### Crystals that contain iron: mean nearest-neighbour distance and maximum atomic spin moment

So what we're looking at is mean nearest-neighbour distance and maximum atomic spin moment for 12 crystals that contain iron, all calculated with r2SCAN in VASP 6.6.1.

\begin{tabular}{lrrr}
\hline
crystal & structure & mean nearest-neighbour distance (Å) & max. spin moment of an atom (μB) \\
\hline
ThFePb & P-62m & 2.95 & 2.42 \\
FeSnPb & Ima2 & 2.83 & 2.89 \\
FeO & I4/mmm & 2.10 & 3.65 \\
BaFeO3 & cubic perovskite & 2.13 & 3.45 \\
TiFeNiPt & P4mm & 2.50 & 2.99 \\
FeCo3 & P4/mmm & 2.46 & 2.83 \\
MnFe2Ni & P4mm & 2.48 & 3.51 \\
Fe3RhN & Pm-3m & 2.08 & 2.92 \\
FeGePb & P4\_2/mcm & 2.70 & 2.83 \\
Fe3Ge & P6\_3/mmc & 2.52 & 2.64 \\
Fe3Co2Pd & P-3m1 & 2.45 & 3.12 \\
FeSn2 & I4/mcm & 2.76 & 2.47 \\
\hline
\end{tabular}

For mean nearest-neighbour distance, the two ends are ThFePb at 2.95 Å and Fe3RhN at 2.08 Å. There's a tendency here in the other direction. Where the mean nearest-neighbour distance is larger, the maximum atomic spin moment is usually smaller. Not every crystal fits, though. MnFe2Ni has a mean nearest-neighbour distance of 2.48 Å against 2.08 Å for Fe3RhN, but its maximum atomic spin moment, at 3.51 μB, is larger than the 2.92 μB of Fe3RhN. Compare FeCo3 and MnFe2Ni. Their mean nearest-neighbour distance is nearly the same, 2.46 Å and 2.48 Å, but their maximum atomic spin moment differs clearly, 2.83 μB against 3.51 μB.